## Net spin moments per atom across crystals that contain aluminium

We calculated the net spin moments per atom of 15 crystals that contain aluminium. The method was HSE06, and the runs were done in the unnamed code. Keep in mind that the mean atomic mass is not computed. It is fixed by the formula.

| crystal | structure | mean atomic mass (u) | net moment per atom (μB) |
|---|---|---|---|
| Al2InFe3Co6 | Immm | 57.49 | 1.475 |
| V2Zn5Al | C222 | 56.97 | 0.626 |
| MnAlCdAgO4 | I-4 | 45.77 | 0.625 |
| AlNi7 | I4/mmm | 54.73 | 0.613 |
| Al2CoNi5 | I4/mmm | 50.80 | 0.510 |
| Ba2Al3FeO8 | P3 | 38.53 | 0.357 |
| Al2CoPd6 | Cm | 83.49 | 0.316 |
| AlNi3 | Cu3Au type | 50.77 | 0.307 |
| BaCaAlRuO6 | F-43m | 40.15 | 0.300 |
| Al4CoAs4Se | R3m | 54.55 | 0.300 |
| Ca2AlRuO6 | Fm-3m | 30.42 | 0.300 |
| Ba2AlRuO6 | Fm-3m | 49.87 | 0.300 |
| Al2Ni5Pt | I4/mmm | 67.81 | 0.296 |
| Al6Co3PtRu2 | P4/mmm | 61.33 | 0.254 |
| Ti2Al5Ag | Amm2 | 42.31 | 0.158 |

In the table, Al2InFe3Co6 has the largest net spin moment per atom. That value is 1.475 μB. At the other end sits Ti2Al5Ag, with 0.158 μB. Now compare the net spin moment per atom with the mean atomic mass. In this table there is no clear relation between them. Compare BaCaAlRuO6 and Al2Ni5Pt. Their net spin moment per atom is nearly the same, 0.300 μB and 0.296 μB. Their mean atomic mass is clearly different, 40.15 u and 67.81 u.